Table of mean nearest-neighbour distance, density of states near the Fermi level and formation energy for crystals that contain lead

In the table, 8 crystals that contain lead are listed together with their mean nearest-neighbour distance, density of states near the Fermi level and formation energy, obtained from PBEsol calculations performed in VASP. The mean atomic mass listed for each crystal is fixed by its formula rather than computed.

```
crystal,mean nearest-neighbour distance (Å),DOS within 0.2 eV of the Fermi level (states/eV per atom),mean atomic mass (u),formation energy (eV/atom)
Pt2PbO3 (Cmmm),2.12,0.48,107.6,-0.335
HfNbPb2O6 (I4mm),2.14,0.40,78.2,-2.346
GePb4C3 (P-4m2),2.37,0.18,117.2,1.253
Si5GePb2 (Cm),2.46,0.10,78.4,0.289
TiMnZnPb (Pmm2),2.65,0.83,93.8,0.185
SiSn2Pb (P3m1),2.67,0.18,118.2,0.226
Ga4SiPb (R3m),2.68,0.43,85.7,0.137
La2Al3Pb (Pmm2),2.82,0.43,94.3,-0.453
```

No tendency linking the mean atomic mass to the mean nearest-neighbour distance could be identified from these data. Of the crystals listed, La2Al3Pb has the largest mean nearest-neighbour distance, 2.82 Å, and Pt2PbO3 has the smallest mean nearest-neighbour distance, 2.12 Å.